### Calculated mean nearest-neighbour distance and formation energy of crystals of space group C2/m

The table lists the mean nearest-neighbour distance and formation energy of 11 crystals of space group C2/m. All values were calculated with PBEsol in VASP.

| crystal | mean nearest-neighbour distance (Å) | formation energy (eV/atom) |
|---|---|---|
| Y5InN6 | 2.387 | -1.54 |
| Li3AlGa2S6 | 2.468 | -1.04 |
| ZrTi3N4 | 2.097 | -1.92 |
| NbAs2 | 2.598 | -0.59 |
| Ga4Ni3 | 2.399 | -0.31 |
| W5Mo | 2.728 | 0.00 |
| BaCa3O4 | 2.381 | -2.85 |
| TiTa5C6 | 2.193 | -0.74 |
| Sr2BiSbO6 | 2.135 | -2.16 |
| Ti7NbN8 | 2.093 | -1.86 |
| NbMoSi4 | 2.625 | -0.58 |

The formation energy ranges from -2.85 eV/atom for BaCa3O4 to 0.00 eV/atom for W5Mo. In this table, the mean nearest-neighbour distance tends to be larger where the formation energy is higher. Ti7NbN8 has a higher formation energy than BaCa3O4, at -1.86 eV/atom against -2.85 eV/atom. Yet its mean nearest-neighbour distance is smaller, at 2.093 Å against 2.381 Å.